We calculated the density, volume per atom and density of states near the Fermi level of 18 crystals of two elements with r2SCAN+D3(BJ)-ATM, using the unnamed plane-wave code. The results are collected in the table.

```
crystal     structure  density (g/cm³)  volume per atom (Å³)  DOS within 0.2 eV of the Fermi level (states/eV per atom)
TaC         rock salt             14.5                11.046                                                      0.302
Th2Tl          I4/mcm             12.0                30.849                                                      0.969
Th2In          I4/mcm             10.5                30.410                                                      0.942
Ag5Sn             R32             10.1                17.965                                                      0.268
TaO2         P6_3/mmc              9.5                12.446                                                      0.850
LuTe          WC type              9.2                27.260                                                      0.969
Ru2B3        P6_3/mmc              8.4                 9.299                                                      0.191
Ag2Sn    antifluorite              8.3                22.262                                                      0.375
ZrTe          WC type              7.6                23.941                                                      0.139
V3Ge            Pm-3n              7.1                13.148                                                      1.411
RuO2           rutile              7.1                10.352                                                      0.505
In4C3            R-3m              7.0                16.803                                                      0.024
TiGe2            Fddd              6.8                15.609                                                      0.330
NbS         NiAs type              6.7                15.451                                                      0.643
TiCu           P4/nmm              6.6                13.929                                                      0.576
MoSi2          I4/mmm              6.4                13.228                                                      0.070
V5S4             I4/m              5.1                13.839                                                      0.593
GaS       zinc blende              3.5                24.400                                                      0.786
```

- We see no clear connection between the density and the density of states near the Fermi level of these crystals.
- Averaged over the 3 crystals that contain sulfur, the density is 5.1 g/cm³. The remaining crystals give a mean of 8.7 g/cm³.
- The highest density in the table belongs to TaC, at 14.5 g/cm³. The lowest belongs to GaS, at 3.5 g/cm³.